The table lists the maximum gap near the Fermi level and change in volume per atom of 11 point defects in crystals that contain phosphorus, calculated with r2SCAN+D3(BJ)-ATM in the unnamed code.

\begin{tabular}{lrrrr}
\hline
crystal & crystal structure & defect & max. gap near the Fermi level (eV) & change in volume (\%) \\
\hline
CdSiP2 & I-42d & 10\% Zn & 1.58 & -1.113 \\
In6As5P & P3m1 & Ga-doped, cell of 48 atoms & 0.27 & -0.912 \\
Ba2MgP2 & Ibam & S-doped, cell of 30 atoms & 0.95 & -0.796 \\
Sr3BPO3 & P6\_3/mmc & 12.5\% S & 2.40 & -0.050 \\
GaAlP2 & P-4m2 & Ge-doped, cell of 32 atoms & 1.59 & 0.023 \\
Ga5As4P & Cm & Ge-doped, cell of 50 atoms & 1.25 & 0.041 \\
Ba3BPO3 & P6\_3/mmc & Ge-doped, cell of 48 atoms & 1.31 & 0.431 \\
Li3P & P6\_3/mmc & 5.56\% Ge, +2\% biaxial strain in the (0001) plane & 0.78 & 0.476 \\
Na3InP2O8 & C2/m & Si-doped, cell of 56 atoms & 3.71 & 0.677 \\
RuPSe & P2\_1/c & 8.33\% Te & 0.23 & 2.262 \\
Be3P2 & Ia-3 & Mg-doped, cell of 40 atoms & 1.15 & 2.329 \\
\hline
\end{tabular}

Change in volume per atom ranges from −1.113 % for CdSiP2 with 10% Zn to 2.329 % for Mg-doped Be3P2. Change in volume per atom does not follow maximum gap near the Fermi level in any clear way across these crystals.